The table lists the minimum direct gaps of 15 crystals of space group Imm2, calculated with LAK in VASP 6.6.1. All crystal structures had first been relaxed with PBEsol, and the calculations start from these. The mean atomic mass in the table is fixed by the formula of each crystal, so no calculation is needed for it.

```
crystal	mean atomic mass (u)	minimum direct gap (eV)
Ga3AsP2	57.7	2.39
Sc2AlN3	26.5	3.10
AlIn2As3	80.2	1.32
SrSc2HfO6	45.2	4.64
Ga2In3Sb4As	104.6	0.24
AlGaInSb3	96.1	0.85
SrHfAl2O6	41.6	4.76
AlIn2N3	49.8	1.29
Ga2InAsP2	65.2	1.70
AlIn2Sb3	103.7	0.98
NbVIr2O8	54.7	0.55
Al3Sb2P	59.2	1.40
AlIn2P3	58.3	2.43
MgZn2O3	33.8	2.20
MgZnHgTe3	112.2	1.32
```

On the whole, the minimum direct gap and the mean atomic mass move in opposite directions: where the minimum direct gap is larger, the mean atomic mass is mostly lower. The trend does not hold for AlIn2As3 and NbVIr2O8. Although AlIn2As3 has the larger minimum direct gap, 1.32 eV compared with 0.55 eV, its mean atomic mass of 80.2 u is higher than that of NbVIr2O8, 54.7 u.